## Results for crystals with the Heusler structure: elastic constant C12, minimum optical phonon frequency, elastic constant C11 and lattice parameter a

The table below holds the elastic constant C12, minimum optical phonon frequency, elastic constant C11 and lattice parameter a of 13 crystals with the Heusler structure. All values were calculated with SevenNet-0 in SevenNet.

```
crystal  C12 (GPa)  min. optical phonon at Γ (cm⁻¹)  C11 (GPa)  a (Å)
LiGa2Au       59.9                            78.99       54.2  6.400
Mg2CdCu       60.1                            61.27       64.4  6.640
CuAu2Sn       99.5                            54.38       73.7  6.646
MnAu2Sn      101.0                            63.12       86.2  6.733
ScZn2Ru      102.2                           -34.41       90.9  6.305
LiSc2Co       48.8                            72.96      111.6  6.465
ScNi2Sb      141.0                            82.28      133.4  6.230
ScRuGe2      145.3                           -79.11      147.5  6.324
Al2CoCu      143.4                           101.95      161.4  5.804
Co2CuSn      172.0                           134.00      186.1  5.946
HfVFe2       134.2                           150.94      222.6  6.043
RuWMo2       271.3                            75.20      304.4  6.289
TaWMo2       225.0                            74.05      310.4  6.411
```

At the extremes of elastic constant C12 stand RuWMo2 with 271.3 GPa and LiSc2Co with 48.8 GPa. Crystals with a higher elastic constant C11 tend to have a higher elastic constant C12 as well.

A counterexample is LiSc2Co, whose elastic constant C11 of 111.6 GPa is higher than the 73.7 GPa of CuAu2Sn, while its elastic constant C12, 48.8 GPa, is lower than the 99.5 GPa found for CuAu2Sn. A further exception is HfVFe2. Its elastic constant C11 of 222.6 GPa is higher than that of ScRuGe2 (147.5 GPa), yet its elastic constant C12 of 134.2 GPa is lower than the 145.3 GPa of ScRuGe2. Averaged over the 3 crystals that contain gold, the elastic constant C12 is 86.8 GPa, against 144.3 GPa for the rest. The table reports imaginary frequencies with a negative sign. Any such mode means that the structure, as given, is not stable.